**Crystals of space group C2 that contain sulfur, volume per atom, density and band gap from calculation**

Table contents: volume per atom, density and band gap of 14 crystals of space group C2 that contain sulfur, from rev-vdW-DF2 calculations performed with VASP. Mean atomic mass is determined by the formula and was not computed.

| crystal | mean atomic mass (u) | volume per atom (Å³) | density (g/cm³) | band gap (eV) |
|---|---|---|---|---|
| MgSnP2S6 | 39.7 | 22.743 | 2.9 | 1.603 |
| MnH4SCl2O | 19.8 | 14.789 | 2.2 | 1.550 |
| SeS2 | 47.7 | 24.027 | 3.3 | 1.334 |
| Se2S | 63.3 | 24.477 | 4.3 | 0.923 |
| MnSnP2S6 | 42.8 | 22.358 | 3.2 | 0.888 |
| CrCuP2S6 | 37.0 | 18.832 | 3.3 | 0.658 |
| Pt2SnSe4S2 | 98.8 | 22.963 | 7.1 | 0.501 |
| TiNiP2S6 | 36.1 | 19.049 | 3.1 | 0.366 |
| TiZnAs2S8 | 43.3 | 22.327 | 3.2 | 0.277 |
| MnNiSb2S6 | 55.0 | 20.374 | 4.5 | 0.000 |
| MnNiAs2S6 | 45.6 | 18.649 | 4.1 | 0.000 |
| MnFeP2S6 | 36.5 | 18.984 | 3.2 | 0.000 |
| MnCrP2S6 | 36.1 | 18.873 | 3.2 | 0.000 |
| VCuP2S6 | 36.9 | 18.878 | 3.2 | 0.000 |

Among the listed crystals, volume per atom is largest for Se2S (24.477 Å³) and smallest for MnH4SCl2O (14.789 Å³). A larger volume per atom is mostly accompanied by a higher mean atomic mass.

Compared with MnNiAs2S6, TiNiP2S6 has a larger volume per atom (19.049 Å³ against 18.649 Å³), while its mean atomic mass is lower (36.1 u against 45.6 u). The 3 crystals that contain selenium have a mean volume per atom of 23.822 Å³, against 19.623 Å³ for the remainder. For MgSnP2S6 and Pt2SnSe4S2, volume per atom agrees closely (22.743 Å³ against 22.963 Å³), but mean atomic mass does not (39.7 u against 98.8 u).